# Calculated maximum gap near the Fermi level, distance to the site's neighbours and change in volume per atom across germanium-doped crystals

Here are 14 germanium-doped crystals with their maximum gap near the Fermi level, distance to the site's neighbours and change in volume per atom. None of these numbers were measured. They come from PBEsol calculations run in VASP 6.6.1.

```
crystal     crystal structure                                                                defect  max. gap near the Fermi level (eV)  mean distance to neighbours (Å)  change in volume (%)
CdAs2O6                 P-31m                                            Ge-doped, cell of 27 atoms                               2.119                           1.8942                -0.091
PbAs2O6                 P-31m                                            Ge-doped, cell of 27 atoms                               2.021                           1.9055                -2.360
LiNbO3                    R-3                                            Ge-doped, cell of 40 atoms                               3.491                           1.9184                -1.157
ZnSnO3                    R-3                                            Ge-doped, cell of 40 atoms                               1.482                           1.9363                -1.542
AlCuO2                   R-3m  Ge-doped, +0.8% biaxial strain in the (0001) plane, cell of 28 atoms                               1.318                           1.9465                 1.622
Ta2O5                    Cmmm   Ge-doped, +0.8% biaxial strain in the (001) plane, cell of 42 atoms                               2.261                           1.9468                -0.664
Ga3InO6                    R3                                            Ge-doped, cell of 40 atoms                               1.832                           1.9667                 1.125
Si5SnC6                    Cm                                            Ge-doped, cell of 36 atoms                               1.890                           1.9976                 0.709
Al2Ga3InN6               P3m1                                            Ge-doped, cell of 36 atoms                               0.543                           2.3531                 4.148
Sc2Al3InN6               P31m                                            Ge-doped, cell of 36 atoms                               1.096                           2.4099                 4.442
AlGa2InP4               P-42m                                            Ge-doped, cell of 32 atoms                               0.902                           2.4219                 0.725
Al4SbAs2P                P3m1                                            Ge-doped, cell of 32 atoms                               0.615                           2.4359                 0.596
AlGaAg2Se4                I-4                                            Ge-doped, cell of 32 atoms                               0.299                           2.5292                 0.993
ZrPtSi           half-Heusler                                            Ge-doped, cell of 24 atoms                               1.369                           2.6622                 0.376
```

Crystals with a larger maximum gap near the Fermi level mostly have a smaller distance to the site's neighbours. The rule is not strict, though. Ge-doped ZrPtSi and Ge-doped Al2Ga3InN6 go against the trend. The maximum gap near the Fermi level is 1.369 eV for Ge-doped ZrPtSi and 0.543 eV for Ge-doped Al2Ga3InN6. But the distance to the site's neighbours is 2.6622 Å for Ge-doped ZrPtSi and 2.3531 Å for Ge-doped Al2Ga3InN6, so it is larger for Ge-doped ZrPtSi.